The Young's modulus and elastic constant C33 of crystals of space group R-3m

The table lists the Young's modulus and elastic constant C33 of 6 crystals of space group R-3m, calculated with SevenNet-l3i5+D3(BJ) in SevenNet 0.13.0.

```
crystal   Young's modulus (GPa)  C33 (GPa)
Bi2Se3                     40.0      29.93
Li3AgF4                    58.3     153.99
Li3AgBr4                   36.5      59.68
Bi2Te3                     42.2      45.16
HfGe5N8                   309.5     346.81
Sb2Se3                     54.3      57.04
```

In most pairs of crystals, the one whose Young's modulus is higher also has the higher elastic constant C33. Bi2Te3 has a higher Young's modulus than Li3AgBr4 (42.2 GPa against 36.5 GPa), yet its elastic constant C33 is lower, at 45.16 GPa against 59.68 GPa. HfGe5N8 shows the highest elastic constant C33 in the table (346.81 GPa), while Bi2Se3 shows the lowest elastic constant C33 (29.93 GPa).